# Table of minimum optical phonon frequency and longitudinal speed of sound for crystals of space group P-3m1

This table covers 17 crystals of space group P-3m1. For each crystal it gives minimum optical phonon frequency and longitudinal speed of sound. The values come from r2SCAN calculations run in the unnamed code.

```
crystal,min. optical phonon at Γ (cm⁻¹),longitudinal speed of sound (km/s)
Sc5GaN6,91.91,9.22
ZrNbC2,-33.60,8.65
LaScAl2O6,109.77,7.69
Nb4Al2CN,85.72,7.34
Y2InN3,96.42,6.75
ScInN2,117.47,6.66
Hf2TaC3,99.41,6.53
Y2O3,140.60,6.31
BaSr2MgGe2O8,-80.63,5.92
Hf2PC,126.25,5.21
Mg3As2,112.82,5.18
ZnNiSn2,116.85,4.18
NiAgSn2,96.30,4.04
Pb3SeS2,32.23,3.56
Mg3Bi2,57.02,3.30
AgAuSn2,62.71,3.20
InAg2Au,46.66,3.07
```

The minimum optical phonon frequency does not follow the longitudinal speed of sound in any clear way here. Of all crystals in the table, Sc5GaN6 has the highest longitudinal speed of sound, with 9.22 km/s. InAg2Au has the lowest, with 3.07 km/s. Averaged over the 3 crystals that contain silver, the longitudinal speed of sound is 3.44 km/s. Averaged over the others, it is 6.18 km/s. In the phonon table, a negative frequency is the convention for an imaginary one. Any imaginary frequency indicates that this form of the structure is unstable.